Computed ionisation energy and band gap for films that contain selenium

Below are the ionisation energy and band gap of 12 films that contain selenium. All values were calculated with TPSS in VASP. The geometries used here came from an earlier relaxation with r2SCAN.

```
crystal            crystal structure    film  ionisation energy (eV)  band gap (eV)
LaSeF(11-20)                P6_3/mmc   8.4 Å                     5.0            2.2
Cd3SeS2(010)                    Imm2  12.6 Å                     5.8            1.5
CuBiSeO(100)                  P4/nmm   7.8 Å                     4.2            0.5
Pb5Se2S3(010)                   Immm   9.2 Å                     4.5            1.0
Zn3SeS2(11-20)                  P3m1   3.9 Å                     6.0            3.0
GeSn2Te2Se(11-20)               P3m1   8.5 Å                     4.8            0.8
Mg2SeS(100)                     Pmmn   7.5 Å                     5.2            1.9
Cd2TeSe(100)                  Pmn2_1   8.9 Å                     5.5            1.6
ZnSe(110)                zinc blende   8.0 Å                     5.7            2.1
MgZn2Se3(010)                   Imm2   6.1 Å                     6.1            2.4
Pb2SeS(100)                   P4/nmm   6.4 Å                     4.5            0.8
SnPbTeSe(11-20)                  R3m   8.8 Å                     4.5            0.9
```

The band gap ranged from 0.5 eV for CuBiSeO(100) to 3.0 eV for Zn3SeS2(11-20). Where the band gap was larger, the ionisation energy was usually higher too. A counterexample was LaSeF(11-20) compared with Cd3SeS2(010). Its band gap of 2.2 eV exceeded the 1.5 eV of Cd3SeS2(010), but its ionisation energy of 5.0 eV was lower than the 5.8 eV of Cd3SeS2(010). Averaged over the 3 crystals that contain zinc, the band gap was 2.5 eV, compared with 1.2 eV for the others.